Table of density of states near the Fermi level and substitution energy for indium-doped crystals

This section records the density of states near the Fermi level and substitution energy calculated for 9 indium-doped crystals. All values came from PBEsol calculations carried out in Quantum ESPRESSO.

| crystal | crystal structure | defect | DOS within 0.4 eV of the Fermi level (states/eV per atom) | substitution energy (eV) |
|---|---|---|---|---|
| Cs4Au7Sn2 | R-3m | In-doped, cell of 26 atoms | 0.331 | 0.3 |
| Al3Cu2 | P-3m1 | In-doped, cell of 30 atoms | 0.306 | 2.6 |
| PtBi2 | P31m | In-doped, cell of 27 atoms | 0.417 | 0.1 |
| MgCu2 | R-3m | In-doped, −1.5% biaxial strain in the (111) plane, cell of 24 atoms | 0.379 | 0.1 |
| TiTaAlC | P-3m1 | In-doped, cell of 32 atoms | 0.316 | 0.3 |
| W2MoSi6 | Fmmm | In-doped, cell of 27 atoms | 0.204 | 2.4 |
| W2Si3C5 | R3m | In-doped, cell of 40 atoms | 0.302 | 3.2 |
| Sc3Ta3Al2N2 | Amm2 | In-doped, cell of 30 atoms | 0.544 | 0.1 |
| AlPtMo6 | Pm-3 | In-doped, cell of 32 atoms | 0.661 | 1.6 |

Of the crystals in the table, In-doped AlPtMo6 had the highest density of states near the Fermi level, at 0.661 states/eV per atom, and In-doped W2MoSi6 the lowest, at 0.204 states/eV per atom. A lower density of states near the Fermi level was usually found in the crystals whose substitution energy was higher. Compared with In-doped MgCu2, In-doped AlPtMo6 had a higher substitution energy, 1.6 eV against 0.1 eV, and yet a higher density of states near the Fermi level, 0.661 states/eV per atom against 0.379 states/eV per atom, contrary to the tendency. A mean density of states near the Fermi level of 0.457 states/eV per atom was found for the 4 crystals that contain aluminium, against 0.327 states/eV per atom for the rest.